**Crystals that contain carbon, calculated mean nearest-neighbour distance and formation energy**

For 8 crystals that contain carbon, we calculated the mean nearest-neighbour distance and formation energy with r2SCAN+rVV10, using the unnamed plane-wave code. The results are collected in the table below. The column with the mean atomic mass needs no calculation, since the formula fixes it.

| crystal | structure | mean atomic mass (u) | mean nearest-neighbour distance (Å) | formation energy (eV/atom) |
|---|---|---|---|---|
| Zr8C3N5 | C2/m | 52.2 | 2.30 | -1.723 |
| MnFeC2O6 | R-3 | 23.1 | 1.46 | -1.619 |
| CO2 | R-3c | 14.7 | 1.16 | -1.397 |
| MgCN2 | P6_3/mmc | 16.1 | 1.46 | -0.809 |
| KCSN | Pbcm | 24.3 | 1.73 | -0.587 |
| SiSn3C2 | P3m1 | 68.0 | 2.12 | 0.464 |
| Si4Ge4Pb3C3 | R3m | 75.7 | 2.23 | 0.497 |
| Se2C | P4_2/mnm | 56.7 | 1.69 | 0.698 |

The largest mean nearest-neighbour distance belongs to Zr8C3N5, at 2.30 Å. The smallest belongs to CO2, at 1.16 Å. In most cases, the crystal with the higher mean atomic mass also has the larger mean nearest-neighbour distance. Against the tendency, the mean nearest-neighbour distance of SiSn3C2 is smaller than that of Zr8C3N5 (2.12 Å against 2.30 Å), even though SiSn3C2 has the higher mean atomic mass (68.0 u against 52.2 u).